**Films with (100) faces, calculated ionisation energy, band gap and electron affinity**

Calculated ionisation energy, band gap and electron affinity for 11 films with (100) faces. Method HSE06@PBE, program GPAW 26.7.0. Input structures: relaxed with r2SCAN.

| crystal | crystal structure | film | ionisation energy (eV) | band gap (eV) | electron affinity (eV) |
|---|---|---|---|---|---|
| HfO2(100) | I4_1/amd | 8.0 Å | 7.920 | 6.019 | 1.9 |
| Al2O3(100) | C2/m | 17.2 Å | 8.146 | 6.229 | 1.9 |
| GaAlAs2(100) | Pmn2_1 | 8.0 Å | 5.560 | 1.749 | 3.8 |
| AlGa2N3(100) | Imm2 | 6.3 Å | 6.590 | 3.122 | 3.5 |
| SrCl2(100) | Pnnm | 16.5 Å | 8.493 | 6.345 | 2.1 |
| GeO2(100) | Pbcn | 4.3 Å | 9.471 | 3.963 | 5.5 |
| SiO2(100) | I4_1/amd | 7.0 Å | 8.514 | 6.424 | 2.1 |
| NaBF4(100) | Cmcm | 6.8 Å | 11.245 | 10.123 | 1.1 |
| Al2InP3(100) | Imm2 | 5.9 Å | 5.940 | 1.273 | 4.7 |
| ZrHfO4(100) | Cmmm | 13.7 Å | 8.581 | 5.627 | 3.0 |
| CsAuO(100) | Cmcm | 8.7 Å | 3.774 | 2.116 | 1.7 |

Crystals with a higher ionisation energy mostly have a larger band gap as well. GeO2(100) vs Al2O3(100): the ionisation energy of GeO2(100) is higher (9.471 eV vs 8.146 eV), its band gap smaller (3.963 eV vs 6.229 eV). Contrary to the trend.

Al2InP3(100) against CsAuO(100) is a further case. The ionisation energy of Al2InP3(100) is higher (5.940 eV against 3.774 eV), while its band gap, at 1.273 eV, is smaller than the 2.116 eV found for CsAuO(100). NaBF4(100) has the highest ionisation energy in the table, 11.245 eV. CsAuO(100) has the lowest, 3.774 eV.